### Calculated ionisation energy, electron affinity and band gap of films with (110) faces that contain germanium

We report the ionisation energy, electron affinity and band gap of 8 films with (110) faces that contain germanium, calculated at the PBE0@PBE level with GPAW. The geometries used here come from earlier relaxations with PBEsol.

| crystal | crystal structure | film | ionisation energy (eV) | electron affinity (eV) | band gap (eV) |
|---|---|---|---|---|---|
| SiGeO4(110) | I4_1md | 4.3 Å | 10.4 | 4.649 | 5.79 |
| Ge2SnPb3Te6(110) | – | 10 Å, Ge at the surface | 5.0 | 3.686 | 1.34 |
| Mg2ZnGeO4(110) | – | 8 Å, Ge at the surface | 5.5 | 1.783 | 3.68 |
| SiGe(110) | zinc blende | 15.7 Å, H-capped | 5.1 | 3.017 | 2.06 |
| ZnGeP2(110) | I-42d | 3.8 Å | 6.5 | 3.791 | 2.73 |
| Si2Ge(110) | C2/m | 11.1 Å, H-capped | 5.5 | 3.029 | 2.43 |
| Si3Ge2(110) | C2/m | 7.7 Å, H-capped | 5.6 | 2.754 | 2.80 |
| In2Ge2O7(110) | C2/m | 15.7 Å | 9.2 | 5.054 | 4.12 |

Among these crystals, SiGeO4(110) has the largest band gap (5.79 eV) and Ge2SnPb3Te6(110) the smallest (1.34 eV). Crystals with a higher ionisation energy tend to have a larger band gap as well. ZnGeP2(110) and Mg2ZnGeO4(110) go against this trend: ZnGeP2(110) has the higher ionisation energy of the two (6.5 eV against 5.5 eV), yet its band gap is smaller (2.73 eV against 3.68 eV). The 3 crystals that contain oxygen have a mean band gap of 4.53 eV, compared with 2.27 eV for the rest.